Below are 8 crystals that contain cadmium with their effective hole mass and minimum direct gap. All values were calculated with EV93 using VASP 6.6.1. Structures had been relaxed with r2SCAN before these calculations.

\begin{tabular}{lrrr}
\hline
crystal & structure & hole mass (mₑ) & minimum direct gap (eV) \\
\hline
Cd4HgTe3Se2 & R3m & 0.2 & 0.5 \\
CdHg2SeS2 & Cmc2\_1 & 0.2 & 0.5 \\
Zn2CdHgSe4 & R3m & 0.3 & 0.7 \\
ZnCd4Te3Se2 & R3m & 0.3 & 0.9 \\
MgCd4Te3Se2 & R3m & 0.3 & 0.9 \\
Zn2CdHgS4 & R3m & 0.5 & 1.3 \\
MgCdSnS3 & P3m1 & 0.6 & 1.6 \\
Mg2CdSeS2 & Cmc2\_1 & 0.8 & 3.1 \\
\hline
\end{tabular}

Where the minimum direct gap is larger, the effective hole mass is mostly larger too. For the 3 crystals that contain magnesium, the mean effective hole mass is 0.6 mₑ, against 0.3 mₑ for the others.